# Results for crystals of space group Amm2 that contain oxygen: effective electron mass and minimum direct gap

The table below lists the effective electron mass and minimum direct gap of 16 crystals of space group Amm2 that contain oxygen, as calculated with PBEsol in VASP.

\begin{tabular}{lrr}
\hline
crystal & electron mass (mₑ) & minimum direct gap (eV) \\
\hline
VIn2PO8 & 0.5 & 2.96 \\
MgZnSn4O10 & 0.2 & 1.47 \\
NaLi2O3 & 0.8 & 2.51 \\
KYSn2O6 & 0.2 & 2.19 \\
Zr2TlSbO6 & 0.4 & 2.64 \\
ZrHf2SiO8 & 1.2 & 3.54 \\
Hf2SnPbO6 & 0.4 & 1.67 \\
Nb6PbO16 & 0.5 & 2.30 \\
Hf3SnO8 & 0.5 & 3.06 \\
Ca2ZrGeO6 & 0.4 & 3.19 \\
BaHf2PbO6 & 0.9 & 3.88 \\
Ba3Ti2SnO9 & 0.8 & 2.74 \\
Sr2ZrGeO6 & 0.3 & 2.70 \\
Zn7CdO8 & 0.1 & 0.37 \\
Na3TaNb2O9 & 0.5 & 2.52 \\
La2YAlO6 & 0.7 & 3.04 \\
\hline
\end{tabular}

The largest minimum direct gap in the table belongs to BaHf2PbO6 (3.88 eV). The smallest belongs to Zn7CdO8 (0.37 eV). A tendency is apparent: where the effective electron mass is larger, the minimum direct gap is usually larger as well. This does not hold for NaLi2O3 and Ca2ZrGeO6. The effective electron mass is 0.8 mₑ for NaLi2O3 and 0.4 mₑ for Ca2ZrGeO6, whereas the minimum direct gap is 2.51 eV for NaLi2O3 and 3.19 eV for Ca2ZrGeO6, so that the minimum direct gap of NaLi2O3 is smaller.